**Table of change in volume per atom, distance to the site's neighbours and density of states near the Fermi level for arsenic-doped crystals**

This table contains 9 arsenic-doped crystals. Their change in volume per atom, distance to the site's neighbours and density of states near the Fermi level were computed with PBE in Quantum ESPRESSO.

```
crystal   crystal structure                      defect  change in volume (%)  mean distance to neighbours (Å)  DOS within 0.4 eV of the Fermi level (states/eV per atom)
PdPtSi         half-Heusler  As-doped, cell of 24 atoms                 1.393                             2.55                                                      0.471
W3MoSi8                P2/m  As-doped, cell of 24 atoms                 1.100                             2.67                                                      0.178
CoIr2Si6              P-3m1  As-doped, cell of 36 atoms                 0.738                             2.75                                                      0.351
GePb            zinc blende  As-doped, cell of 32 atoms                 0.731                             2.84                                                      0.211
Ge3C                  P-3m1  As-doped, cell of 32 atoms                 0.626                             2.44                                                      0.184
Mo3Si                 Pm-3n  As-doped, cell of 32 atoms                 0.399                             2.76                                                      0.508
Si6Ge5C                P3m1  As-doped, cell of 36 atoms                 0.049                             2.43                                                      0.112
In                      bcc  As-doped, cell of 32 atoms                −0.656                             3.08                                                      0.527
Ti3Sb                 Pm-3n  As-doped, cell of 32 atoms                −1.263                             2.81                                                      1.482
```

With 3.08 Å, the distance to the site's neighbours of As-doped In is the largest in the table. That of As-doped Si6Ge5C, 2.43 Å, is the smallest. A higher density of states near the Fermi level is in general accompanied by a larger distance to the site's neighbours.

The tendency is not followed by As-doped PdPtSi and As-doped GePb. Although the density of states near the Fermi level of As-doped PdPtSi is higher (0.471 states/eV per atom against 0.211 states/eV per atom), its distance to the site's neighbours is smaller than that of As-doped GePb (2.55 Å against 2.84 Å). The mean distance to the site's neighbours is 2.57 Å among the 3 crystals that contain germanium and 2.77 Å among the others.